Below are the maximum gap near the Fermi level and substitution energy of 12 point defects in crystals that contain chlorine, all calculated in VASP 6.6.1 at the PBEsol level.

| crystal | crystal structure | defect | max. gap near the Fermi level (eV) | substitution energy (eV) |
|---|---|---|---|---|
| K2NaCl3 | P-3m1 | S-doped, cell of 24 atoms | 3.767 | 3.6 |
| Ba2PCl | R-3m | Se-doped, cell of 28 atoms | 1.034 | 1.5 |
| Cs2InAgCl6 | Fm-3m | Hg-doped, cell of 40 atoms | 0.548 | 0.5 |
| Ca2NCl | R-3m | Ge-doped, cell of 28 atoms | 1.048 | 3.7 |
| AgCl | R-3m | O-doped, +2.4% biaxial strain in the (111) plane, cell of 32 atoms | 0.475 | 1.3 |
| Sr2CrClO4 | Pbcm | Br-doped, cell of 32 atoms | 2.173 | 0.4 |
| Cs3Rb3IBr2Cl3 | Cmm2 | Se-doped, cell of 36 atoms | 3.148 | 2.9 |
| Rb2SnCl6 | Fm-3m | K-doped, cell of 36 atoms | 2.444 | 0.2 |
| Li2BrCl | Imma | I-doped, cell of 32 atoms | 4.574 | 0.9 |
| PbClF | Pmmn | Se-doped, −2% biaxial strain in the (100) plane, cell of 24 atoms | 2.170 | 5.5 |
| RbKTiCl6 | F-43m | Sn-doped, cell of 36 atoms | 2.114 | 3.0 |
| Cs2LiInCl4 | P4mm | Se-doped, cell of 32 atoms | 2.534 | 3.4 |

Here substitution energy and maximum gap near the Fermi level vary without a clear connection. The substitution energy is highest for Se-doped PbClF, at 5.5 eV, and lowest for K-doped Rb2SnCl6, at 0.2 eV.

Neutral defects only, and atoms are exchanged with the pure elements.